Calculated values: defect formation energy, maximum shift of a host atom and maximum gap near the Fermi level of point defects in crystals that contain lithium

Listed below are the defect formation energy, maximum shift of a host atom and maximum gap near the Fermi level of 17 point defects in crystals that contain lithium. All values were calculated with PBEsol in VASP.

```
crystal     crystal structure                                                                        defect  defect formation energy (eV)  max. shift of a host atom (Å)  max. gap near the Fermi level (eV)
Li3ClO                  Pm-3m                                                   O vacancy, cell of 39 atoms                           6.8                          0.065                                 2.8
Li2O                     R-3m          O vacancy, +1.6% biaxial strain in the (111) plane, cell of 23 atoms                           6.7                          0.075                                 2.1
Li2Si2O5                 Ccc2                                     O vacancy (3-fold site), cell of 35 atoms                           5.7                          0.376                                 4.9
Li3Al2GaO6               C2/m                     O vacancy (next to 1 Al, 2 Ga and 3 Li), cell of 35 atoms                           5.5                          0.178                                 3.2
LiIO3                    P6_3                                                  Li vacancy, cell of 29 atoms                           4.8                          0.417                                 3.0
LiTaO3                    R3c                                           Ta-on-Li antisite, cell of 40 atoms                           3.8                          0.177                                 2.7
LiAlO2               P4_12_12                                              H interstitial, cell of 33 atoms                           3.3                          0.353                                 4.4
Li3VO4                 Pmn2_1                                             Cu interstitial, cell of 33 atoms                           3.2                          1.806                                 1.9
LiInO2               I4_1/amd  Li-on-In antisite, +1.2% biaxial strain in the (001) plane, cell of 32 atoms                           3.1                          0.256                                 2.0
LiNbO3                    R3c                                           Nb-on-Li antisite, cell of 40 atoms                           2.3                          0.143                                 2.6
LiSiBO4                   I-4                                              O interstitial, cell of 36 atoms                           2.1                          0.391                                 4.2
LiSbSe2                  R-3m                                                  Se vacancy, cell of 27 atoms                           1.8                          0.234                                 0.7
LiAg3O2                  Ibam                                    Ag vacancy (4-fold site), cell of 23 atoms                           1.1                          0.269                                 1.1
Li3Sb                P6_3/mmc                                             Sb interstitial, cell of 25 atoms                           0.7                          2.273                                 0.4
Li8P2BrCl                P2/m                              Cl-on-P antisite (site 2 of 2), cell of 24 atoms                           0.0                          0.772                                 0.9
KLiAgI3                  Pmm2                                            K-on-Ag antisite, cell of 24 atoms                          -1.9                          0.622                                 2.6
LiMnRhO4                 Imma                                           Mn-on-Rh antisite, cell of 28 atoms                          -2.3                          0.116                                 0.4
```

For the 13 crystals that contain oxygen, the mean maximum gap near the Fermi level is 2.7 eV, compared with 1.1 eV for the rest. A larger maximum gap near the Fermi level mostly goes with a higher defect formation energy. Compared with the O vacancy in Li2O, the O interstitial in LiSiBO4 has the larger maximum gap near the Fermi level (4.2 eV against 2.1 eV), yet its defect formation energy is lower, at 2.1 eV against 6.7 eV.

The defects considered are neutral, and the pure elements serve as the reservoirs for exchanged atoms.